Bulk modulus, Poisson's ratio and elastic constant C13 for a set of crystals of space group P-4m2

This table covers 19 crystals of space group P-4m2. For each, it gives the bulk modulus, Poisson's ratio and elastic constant C13, calculated with r2SCAN in the unnamed code.

| crystal | bulk modulus (GPa) | Poisson's ratio | C13 (GPa) |
|---|---|---|---|
| Al2PN | 129.82 | 0.262 | 101.29 |
| Cd2SeO | 72.09 | 0.398 | 62.08 |
| Al3CuP2Te2 | 71.96 | 0.284 | 54.83 |
| GePb2C | 58.17 | 0.346 | 47.34 |
| AlInAs2 | 66.42 | 0.272 | 50.28 |
| Ga2SbAs | 61.42 | 0.234 | 42.55 |
| Si3Ge | 90.83 | 0.207 | 56.91 |
| La2O3 | 95.44 | 0.324 | 54.42 |
| GaInAsP | 70.21 | 0.263 | 52.16 |
| TaSiC2 | 204.88 | 0.347 | 144.58 |
| Al2BiAs | 57.82 | 0.255 | 41.81 |
| AlGa3Sb4 | 54.20 | 0.239 | 38.06 |
| LiGa3As2Se2 | 52.50 | 0.264 | 34.71 |
| Al3CuP2Se2 | 81.02 | 0.291 | 62.59 |
| CdHgTeS | 48.19 | 0.386 | 42.19 |
| Ga3AlAs4 | 73.44 | 0.236 | 51.55 |
| Ga2AsP | 79.91 | 0.230 | 55.17 |
| MgCdS2 | 59.98 | 0.357 | 52.97 |
| Ga3CuAs2Se2 | 70.79 | 0.270 | 53.39 |

In most cases, a higher elastic constant C13 goes with a higher bulk modulus. Cd2SeO and La2O3 go against this trend. The elastic constant C13 of Cd2SeO is higher (62.08 GPa against 54.42 GPa). Yet its bulk modulus is lower: 72.09 GPa against 95.44 GPa. For bulk modulus, TaSiC2 stands at the top with 204.88 GPa. CdHgTeS stands at the bottom with 48.19 GPa.